# Calculated substitution energy and distance to the site's neighbours of point defects in crystals that contain titanium

This table holds 8 point defects in crystals that contain titanium. The substitution energy and distance to the site's neighbours shown for each were calculated with PET-OMat-S in UPET.

```
crystal	crystal structure	defect	substitution energy (eV)	mean distance to neighbours (Å)
TiSeS	–	Bi-doped, sheet, cell of 36 atoms	1.51	3.09
TiSb2	I4/mcm	Mg-doped, cell of 24 atoms	0.99	3.03
TiAu	P4/nmm	Cd-doped, cell of 32 atoms	0.81	3.03
Ti2CoAuGe2	Pmn2_1	Ag-doped, cell of 24 atoms	0.54	2.82
TiSi2	Fddd	Zr-doped, cell of 36 atoms	0.34	2.76
TiTaAl4	Amm2	Fe-doped, cell of 36 atoms	0.22	2.79
TiNbGe4	Amm2	Hf-doped, cell of 30 atoms	-0.09	2.84
ZrTiSe4	–	Cl-doped, sheet, cell of 36 atoms	-1.18	2.70
```

On the whole, distance to the site's neighbours rises with substitution energy in this table, though not in every case. There are exceptions, such as Zr-doped TiSi2 and Hf-doped TiNbGe4: Zr-doped TiSi2 has the higher substitution energy (0.34 eV against −0.09 eV), yet its distance to the site's neighbours is smaller (2.76 Å against 2.84 Å). The highest substitution energy in the table belongs to Bi-doped TiSeS (1.51 eV), the lowest to Cl-doped ZrTiSe4 (−1.18 eV).

The defects are neutral, and their energies are given for atoms exchanged with the pure elements.